The table lists effective hole mass, effective electron mass and electron affinity for 6 single layers that contain bromine, calculated at the PBEsol level with VASP 6.6.1.

| crystal | hole mass (mₑ) | electron mass (mₑ) | electron affinity (eV) |
|---|---|---|---|
| LiBiBr4 | 1.1 | 0.4 | 4.5 |
| Al2PBr | 0.3 | 0.3 | 4.3 |
| CuSbBr4 | 0.9 | 0.3 | 4.3 |
| PbBrF | 0.9 | 0.4 | 4.1 |
| TiBr2 | 1.6 | 0.8 | 4.0 |
| CaHBr | 2.9 | 0.6 | 2.7 |

Extremes of electron affinity: LiBiBr4 at 4.5 eV and CaHBr at 2.7 eV. Where the electron affinity is larger, the effective electron mass is usually smaller. An exception is LiBiBr4: its electron affinity is larger than that of Al2PBr (4.5 eV against 4.3 eV), yet its effective electron mass is larger (0.4 mₑ against 0.3 mₑ).